# Point defects in crystals that contain platinum: maximum gap near the Fermi level and distance to the site's neighbours

The table lists the maximum gap near the Fermi level and distance to the site's neighbours of 9 point defects in crystals that contain platinum. All values were calculated with PBE in VASP.

```
crystal     crystal structure                      defect  max. gap near the Fermi level (eV)  mean distance to neighbours (Å)
HfPtSi           half-Heusler                      25% Co                               1.043                             2.52
CaPtB2O6                  R-3                    12.5% Si                               1.659                             1.68
PtTe2                       –               25% In, sheet                               0.516                             2.95
TiPtGe           half-Heusler  Co-doped, cell of 24 atoms                               0.842                             2.47
TiPtSi           half-Heusler  Ni-doped, cell of 24 atoms                               0.908                             2.46
BaPt2S3              P4_12_12   Y-doped, cell of 24 atoms                               1.003                             3.37
Ti2Pt2SiGe              P-4m2   P-doped, cell of 24 atoms                               0.869                             2.56
Cs4PdPtC4               P-3m1  Co-doped, cell of 40 atoms                               0.213                             1.92
TlPt2S3                 P-3m1  Pb-doped, cell of 36 atoms                               0.929                             2.90
```

There is no clear tendency linking the maximum gap near the Fermi level to the distance to the site's neighbours here. The range of the distance to the site's neighbours runs from 1.68 Å for CaPtB2O6 with 12.5% Si to 3.37 Å for Y-doped BaPt2S3.